For 8 crystals that contain aluminium I computed elastic constant C11, volume per atom and elastic constant C13 at the r2SCAN+rVV10 level in VASP 6.6.1. The table gives the values.

| crystal | C11 (GPa) | volume per atom (Å³) | C13 (GPa) |
|---|---|---|---|
| InAlSb2 (P-4m2) | 92.76 | 31.887 | 40 |
| AlTlSe2 (I4/mcm) | 54.22 | 25.939 | 19 |
| Al3SbAs2 (I-4m2) | 132.00 | 24.805 | 52 |
| AlGa2SbAs2 (P3m1) | 123.19 | 24.555 | 33 |
| Al4Se3S (P3m1) | 104.12 | 24.183 | 7 |
| Al3As2P (I-4m2) | 154.69 | 21.916 | 62 |
| Al2Ru (I4/mmm) | 330.89 | 13.662 | 121 |
| AlN (P-6m2) | 439.89 | 11.814 | 33 |

The highest elastic constant C11 in the table belongs to AlN (439.89 GPa), the lowest to AlTlSe2 (54.22 GPa). Crystals with a larger volume per atom mostly have a lower elastic constant C11. Al3SbAs2 and Al4Se3S are an exception. Al3SbAs2 has the larger volume per atom (24.805 Å³ against 24.183 Å³). Yet its elastic constant C11 is higher, at 132.00 GPa against 104.12 GPa.